The table lists the mean nearest-neighbour distance and density of 16 crystals that contain sodium, as calculated at the PBE+D3(BJ) level with SIESTA. The column for the mean atomic mass is given by the formula and does not depend on the calculations.

| crystal | mean nearest-neighbour distance (Å) | density (g/cm³) | mean atomic mass (u) |
|---|---|---|---|
| NaBF4 (Cmcm) | 1.57 | 2.5 | 18.3 |
| Na2CO3 (P6_3/mmc) | 1.69 | 2.4 | 17.7 |
| NaPF4 (Cmcm) | 1.80 | 2.4 | 21.7 |
| Na2CuF4 (P2_1/c) | 2.05 | 3.6 | 26.5 |
| BaNa2SnO4 (C2/m) | 2.26 | 4.9 | 45.8 |
| NaF (rock salt) | 2.32 | 2.8 | 21.0 |
| NaH (rock salt) | 2.36 | 1.5 | 12.0 |
| Na2S3 (Cmc2_1) | 2.43 | 2.3 | 28.4 |
| KNa3H4 (Pm-3m) | 2.51 | 1.5 | 14.0 |
| Na2Se3 (Cmc2_1) | 2.74 | 4.0 | 56.6 |
| NaLiBr2 (P4/mmm) | 2.84 | 3.4 | 47.4 |
| Na3LiBr4 (Pm-3m) | 2.90 | 3.4 | 49.4 |
| NaBr (rock salt) | 2.96 | 3.3 | 51.4 |
| Na6BiAs (P-6m2) | 2.97 | 3.3 | 52.7 |
| Na6BiP (R-3m) | 3.00 | 3.4 | 47.2 |
| Na2Te3 (Cmce) | 3.10 | 4.7 | 85.8 |

Of all entries, Na2Te3 has the largest mean nearest-neighbour distance and NaBF4 the smallest, with 3.10 Å and 1.57 Å respectively. Where the mean atomic mass is higher, the mean nearest-neighbour distance is mostly larger too. Na2CuF4 goes against this: its mean atomic mass is higher than that of KNa3H4 (26.5 u against 14.0 u), yet its mean nearest-neighbour distance is smaller (2.05 Å against 2.51 Å).